**Crystals that contain indium compared by band gaps**

The rows hold 9 crystals that contain indium. Their band gaps are calculated values, obtained with LDA in GPAW. r2SCAN was used for the relaxation that preceded these calculations. The mean atomic mass was not computed. It is read off the chemical formula.

\begin{tabular}{lrrr}
\hline
crystal & structure & mean atomic mass (u) & band gap (eV) \\
\hline
V2GaInO8 & P-1 & 34.5 & 1.754 \\
YScAlInN4 & Cm & 41.5 & 1.347 \\
YSc2In2N5 & C2/m & 47.8 & 1.349 \\
Ga2InP3 & Cm & 57.9 & 0.953 \\
GaInP2 & P-4m2 & 61.6 & 0.768 \\
KIn2SbC & P4mm & 80.5 & 0.000 \\
InCu2 & P6\_3/mmc & 80.6 & 0.000 \\
AlIn3Te4 & Cmcm & 110.2 & 0.225 \\
AgInTe2 & I-42d & 119.5 & 0.000 \\
\hline
\end{tabular}

The crystals that contain gallium, 3 of them, have a mean band gap of 1.158 eV. For those that do not, it is 0.487 eV. Where the band gap is larger, the mean atomic mass is mostly lower. AlIn3Te4 and KIn2SbC go against this. AlIn3Te4 has the larger band gap (0.225 eV against 0.000 eV) but the higher mean atomic mass (110.2 u against 80.5 u).